For 12 sheets that contain sulfur, we report the mean nearest-neighbour distance and work function as obtained from calculations with PBE, run in the unnamed code.

```
crystal	mean nearest-neighbour distance (Å)	work function (eV)
ReMoS4	2.396	4.492
Ta3PtS8	2.467	5.101
MoSeS	2.485	5.355
Ti4Se7S	2.523	5.369
NbSbS4	2.506	5.638
Ge2Se3S	2.523	5.663
TaNbW2S8	2.434	5.921
Nb2VMo3S12	2.403	6.009
TiNbS4	2.465	6.125
NbSnS4	2.516	6.142
Ti3SnS8	2.459	6.162
HfSnSeS3	2.593	6.245
```

The work functions do not follow the mean nearest-neighbour distances in any clear way across this set. A close match in mean nearest-neighbour distance does not imply a close match in work function, as the comparison of ReMoS4 and Nb2VMo3S12 shows: their mean nearest-neighbour distances are 2.396 Å and 2.403 Å, their work functions 4.492 eV and 6.009 eV.